Calculations with HSE06@PBE in GPAW were carried out for 9 crystals of space group Cm that contain selenium. The table gives the resulting band gaps. The geometries were taken from an earlier relaxation carried out with r2SCAN. The mean atomic mass is obtained from the composition and does not depend on the calculations.

| crystal | mean atomic mass (u) | band gap (eV) |
|---|---|---|
| Ta2Nb4Se15 | 91.34 | 0.72 |
| Li3AlGa2Se3S3 | 43.36 | 1.55 |
| Zn3HgTe2Se2 | 101.23 | 1.02 |
| Mg2ZnCd3Te2Se4 | 85.19 | 1.56 |
| Pb6Te2Se3S | 147.28 | 0.79 |
| MgZnCd2Se4 | 78.80 | 1.90 |
| Mg3ZnSe4 | 56.77 | 3.05 |
| Cd3TeSeS | 95.98 | 1.23 |
| Pb2SeS | 131.36 | 0.75 |

No crystal in the table exceeds the band gap of Mg3ZnSe4, which is 3.05 eV, and none falls below that of Ta2Nb4Se15, which is 0.72 eV. A larger band gap mostly goes together with a lower mean atomic mass in this table. The tendency does not hold for Zn3HgTe2Se2 and Ta2Nb4Se15: with 1.02 eV the band gap of Zn3HgTe2Se2 is larger than the 0.72 eV of Ta2Nb4Se15, while the mean atomic mass of Zn3HgTe2Se2, 101.23 u, is higher than that of Ta2Nb4Se15, 91.34 u.